Calculated with SevenNet-l3i5 in SevenNet, the elastic constant C33, mean nearest-neighbour distance and formation energy of 15 crystals that contain lanthanum are collected in the table below. From the formula alone follows the mean atomic mass, which is therefore not a calculated quantity.

```
crystal             mean atomic mass (u)  C33 (GPa)  mean nearest-neighbour distance (Å)  formation energy (eV/atom)
LaCo2C2 (I4/mmm)                    56.2      206.7                                2.156                       −0.22
LaMnZn2 (P4/mmm)                    81.2      113.1                                2.776                       −0.05
LaYCu2Sb4 (P4mm)                   105.2       79.5                                2.917                       −0.68
LaCeTa2Se2 (P4mm)                  133.1       96.7                                2.889                       −0.64
La2ZrPbO6 (R-3)                     67.2      113.3                                2.224                       −2.87
LiLaTa2O6 (P4/mmm)                  60.4      374.9                                2.172                       −2.71
LaCeTa2S2 (P4mm)                   117.5       93.6                                2.776                       −0.75
La6ZnSiC2 (P4/mmm)                  95.1      110.2                                2.785                       −0.26
LaScTa2O8 (I-4)                     56.1      169.2                                1.972                       −3.14
LaCeTa2Te2 (P4mm)                  149.4       81.6                                3.040                       −0.41
LaSc2BiO6 (P3m1)                    53.4      117.6                                2.213                       −2.77
LaZn2Al2 (P-3m1)                    64.7       85.1                                2.650                       −0.18
LaCeTa2SeS (P4mm)                  125.3       96.8                                2.831                       −0.71
LaAl2B (P6_222)                     50.9       69.0                                2.426                       −0.23
LaTaSiGeO8 (I-4m2)                  45.7      417.0                                1.804                       −2.55
```

The elastic constant C33 and the mean nearest-neighbour distance tend to move in opposite directions: crystals with a higher elastic constant C33 mostly show a smaller mean nearest-neighbour distance. With an elastic constant C33 of 96.7 GPa, LaCeTa2Se2 exceeds LaAl2B (69.0 GPa) in this respect, yet the mean nearest-neighbour distance of LaCeTa2Se2, 2.889 Å, is larger than that of LaAl2B, 2.426 Å. At 417.0 GPa, the elastic constant C33 of LaTaSiGeO8 is the highest in the set. That of LaAl2B, 69.0 GPa, is the lowest. Down one group of the periodic table, the series LaCeTa2S2 93.6 GPa, LaCeTa2Se2 96.7 GPa, LaCeTa2Te2 81.6 GPa shows an elastic constant C33 that goes up at some steps and down at others. Averaged over the 5 crystals that contain oxygen, the elastic constant C33 comes to 238.4 GPa. For the others the mean is 103.2 GPa.